# Computed band gap and effective hole mass for crystals of space group R3

For 6 crystals of space group R3, the table gives the band gap and effective hole mass as calculated with LDA in FLEUR. The crystal structures had been relaxed beforehand with PBEsol. Only the mean atomic mass is taken directly from the formula.

<table>
<tr><th>crystal</th><th>band gap (eV)</th><th>hole mass (mₑ)</th><th>mean atomic mass (u)</th></tr>
<tr><td>Os4Si3Ge</td><td>0.41</td><td>1.03</td><td>115</td></tr>
<tr><td>Na2BiSbO6</td><td>0.73</td><td>4.33</td><td>47</td></tr>
<tr><td>Na2NbBiO6</td><td>1.17</td><td>3.47</td><td>44</td></tr>
<tr><td>ZnPbBi2O6</td><td>1.71</td><td>2.61</td><td>79</td></tr>
<tr><td>ZnSnBi2O6</td><td>3.01</td><td>2.10</td><td>70</td></tr>
<tr><td>HfZn2GeO6</td><td>3.04</td><td>3.67</td><td>48</td></tr>
</table>

No crystal in the table exceeds the effective hole mass of Na2BiSbO6 (4.33 mₑ), and none falls below that of Os4Si3Ge (1.03 mₑ). Crystals with a larger effective hole mass tend to have a lower mean atomic mass. A counterexample is Na2BiSbO6, whose effective hole mass of 4.33 mₑ is larger than the 3.47 mₑ of Na2NbBiO6, while its mean atomic mass, 47 u, is higher than the 44 u found for Na2NbBiO6.